## The formation energy, density of states near the Fermi level, lattice parameter b and lattice parameter a of crystals of space group Pm that contain silicon

The table below lists the formation energy, density of states near the Fermi level, lattice parameter b and lattice parameter a of 16 crystals of space group Pm that contain silicon, all calculated with RPBE in SIESTA 5.4.2.

| crystal | formation energy (eV/atom) | DOS within 0.2 eV of the Fermi level (states/eV per atom) | b (Å) | a (Å) |
|---|---|---|---|---|
| VCo2Ni2Si3 | −0.351 | 0.534 | 3.92 | 4.93 |
| Ti3NiSi4 | −0.525 | 0.597 | 3.83 | 5.00 |
| ZrTa3Si4 | −0.509 | 0.532 | 3.82 | 5.09 |
| ZrTiSiGe | −0.703 | 0.302 | 3.81 | 5.29 |
| ZrVSiGe | −0.435 | 0.737 | 3.80 | 5.21 |
| Ti3PtSi4 | −0.573 | 0.648 | 3.74 | 4.98 |
| ZrV3Si4 | −0.463 | 0.800 | 3.71 | 4.98 |
| ZrTi3Si4 | −0.777 | 0.330 | 3.71 | 5.13 |
| Pd4PtRuSi3 | −0.538 | 0.408 | 3.67 | 6.29 |
| Pt4Si3Ge | −0.570 | 0.251 | 3.67 | 5.76 |
| PdPtSi | −0.642 | 0.212 | 3.59 | 6.48 |
| NiPtSi | −0.578 | 0.255 | 3.55 | 6.18 |
| CoPd4PtSi3 | −0.498 | 0.436 | 3.47 | 6.49 |
| NiPd4PtSi3 | −0.564 | 0.262 | 3.46 | 6.49 |
| CoNiSiGe | −0.288 | 0.400 | 3.28 | 5.37 |
| Ru4Si3Ge | −0.412 | 0.742 | 3.01 | 5.87 |

The 4 crystals that contain palladium have a mean lattice parameter a of 6.44 Å, the others a mean of 5.32 Å. As a general trend, a crystal with a larger lattice parameter b tends to have a smaller lattice parameter a. The trend does not hold for Pd4PtRuSi3 and CoNiSiGe. Although the lattice parameter b of Pd4PtRuSi3 is larger (3.67 Å against 3.28 Å), its lattice parameter a of 6.29 Å is larger than the 5.37 Å of CoNiSiGe.